This table holds net spin moment per atom and density of states near the Fermi level for 6 crystals that contain manganese. The values come from RPBE calculations run in GPAW. These calculations start from structures that had already been relaxed with LDA.

```
crystal	structure	net moment per atom (μB)	DOS within 0.2 eV of the Fermi level (states/eV per atom)
BaMn2BiSb	P3m1	0.00	0.34
MgMn2BiSb	P3m1	0.04	0.94
MnGe	P2_13	0.66	0.92
MnPt3	Cu3Au type	1.05	0.80
MnPd3	Cu3Au type	1.10	0.94
MnNi3	Cu3Au type	1.12	1.06
```

In most pairs, the crystal with the higher density of states near the Fermi level also has the larger net spin moment per atom. MgMn2BiSb and MnPt3 go against this. The density of states near the Fermi level is 0.94 states/eV per atom for MgMn2BiSb and 0.80 states/eV per atom for MnPt3, while the net spin moment per atom is 0.04 μB for MgMn2BiSb and 1.05 μB for MnPt3, so MgMn2BiSb has the smaller net spin moment per atom despite its higher density of states near the Fermi level. Of all entries, MnNi3 has the largest net spin moment per atom (1.12 μB) and BaMn2BiSb the smallest net spin moment per atom (0.00 μB). Replacing one element by its heavier group neighbours, as in MnNi3 1.12 μB, MnPd3 1.10 μB, MnPt3 1.05 μB, decreases the net spin moment per atom each time.